## Computed defect formation energy and gap between filled and empty levels in point defects in crystals that contain zinc

The table below lists the defect formation energy and gap between filled and empty levels of 8 point defects in crystals that contain zinc, which I calculated with r2SCAN in GPAW.

| crystal | crystal structure | defect | defect formation energy (eV) | gap between filled and empty levels (eV) |
|---|---|---|---|---|
| ZnCd3Se4 | P-43m | Cd-on-Zn antisite, cell of 32 atoms | 0.13 | 1.153 |
| Zn3SeS2 | C222_1 | Se-on-S antisite (site 2 of 2), cell of 24 atoms | 0.33 | 2.365 |
| Zn2TeSe | R3m | Te-on-Se antisite, cell of 28 atoms | 0.45 | 1.218 |
| K4ZnP2 | R-3m | Zn vacancy, cell of 27 atoms | 2.07 | 0.278 |
| MgZnSe2 | P3m1 | Se vacancy (site 4 of 6), cell of 35 atoms | 4.35 | 1.730 |
| Mg5ZnO6 | P31m | Mg vacancy (site 2 of 2), cell of 35 atoms | 9.06 | 0.000 |
| ZnSnO3 | R32 | Sn vacancy, cell of 39 atoms | 10.67 | 0.000 |
| Ba2ZnWO6 | Fm-3m | Zn-on-W antisite, cell of 40 atoms | 11.27 | 0.000 |

If I average the gap between filled and empty levels over the 4 crystals that contain selenium, I get 1.617 eV. For the rest the mean is 0.070 eV. Where the defect formation energy is higher, the gap between filled and empty levels is mostly smaller. I would point to the Se vacancy in MgZnSe2 and the Cd-on-Zn antisite in ZnCd3Se4 as a case that goes against this. Although the Se vacancy in MgZnSe2 has the higher defect formation energy (4.35 eV, compared with 0.13 eV), its gap between filled and empty levels (1.730 eV) is larger than that of the Cd-on-Zn antisite in ZnCd3Se4 (1.153 eV).

I treat all defects as neutral, with energies referred to atoms exchanged with the pure elements.